Listed are 10 point defects in crystals that contain barium with their change in volume per atom and distance to the site's neighbours, as calculated with r2SCAN in the unnamed plane-wave code.

```
crystal     crystal structure                      defect  change in volume (%)  mean distance to neighbours (Å)
BaS                 rock salt                     12.5% N                  -3.4                            3.079
BaSi2               CdI2 type   W-doped, cell of 27 atoms                  -2.6                            2.692
Ba5Ga5Sn                P-6m2   Y-doped, cell of 33 atoms                  -2.4                            3.457
BaSb2O6                 P-31m  Ca-doped, cell of 54 atoms                  -2.2                            2.581
Ba2MgAs2               Cmc2_1  Rb-doped, cell of 30 atoms                   0.2                            3.428
BaHfN2                 P4/nmm  In-doped, cell of 32 atoms                   0.4                            2.266
BaAl2Se2S2               Cccm                      25% As                   0.5                            2.456
BaCu3O4                  Cmmm  In-doped, cell of 32 atoms                   1.7                            2.052
Ba3ZrHf2O9             P4/mmm  Bi-doped, cell of 30 atoms                   2.2                            2.213
BaSn2PbO6                Amm2                     8.33% F                   5.2                            2.280
```

Of the crystals listed, Y-doped Ba5Ga5Sn has the largest distance to the site's neighbours (3.457 Å) and In-doped BaCu3O4 the smallest distance to the site's neighbours (2.052 Å). In most cases the change in volume per atom is smaller where the distance to the site's neighbours is larger.

Although the distance to the site's neighbours of Y-doped Ba5Ga5Sn is larger than that of BaS with 12.5% N (3.457 Å against 3.079 Å), its change in volume per atom is larger (-2.4 % against -3.4 %). The distance to the site's neighbours of In-doped BaHfN2 (2.266 Å) is close to that of BaSn2PbO6 with 8.33% F (2.280 Å), while the change in volume per atom is 0.4 % and 5.2 % respectively.